## Calculated net spin moment per atom and band gap of sheets that contain chromium

Calculated values of the net spin moment per atom and band gap for 15 sheets that contain chromium are summarized below. The calculations used PBE as implemented in GPAW. The crystal structures had been relaxed with PBEsol before these calculations.

| crystal | net moment per atom (μB) | band gap (eV) |
|---|---|---|
| Cr2BrCl5 | 0.750 | 1.800 |
| Cr2Br5Cl | 0.750 | 1.672 |
| CrI3 | 0.750 | 1.360 |
| CrClO | 1.000 | 0.777 |
| CrGeTe3 | 0.599 | 0.233 |
| VCrBr3Cl3 | 0.625 | 0.193 |
| VCrBr5Cl | 0.625 | 0.175 |
| TiCrBr6 | 0.500 | 0.150 |
| VCrBr6 | 0.625 | 0.000 |
| CrWGe2Te6 | 0.505 | 0.000 |
| CrWPb2Te6 | 0.250 | 0.000 |
| TaCrSe4 | 0.431 | 0.000 |
| Nb2CrS6 | 0.366 | 0.000 |
| VCrCl6 | 0.625 | 0.000 |
| CrWSn2Te6 | 0.265 | 0.000 |

Taking only the 6 crystals that contain chlorine, the mean band gap comes to 0.769 eV. Over all other entries it is 0.194 eV. The band gap and the net spin moment per atom broadly rise together: a larger band gap usually goes with a larger net spin moment per atom. TiCrBr6 runs against this trend. Its band gap is larger than that of VCrBr6 (0.150 eV against 0.000 eV), yet its net spin moment per atom is smaller (0.500 μB against 0.625 μB).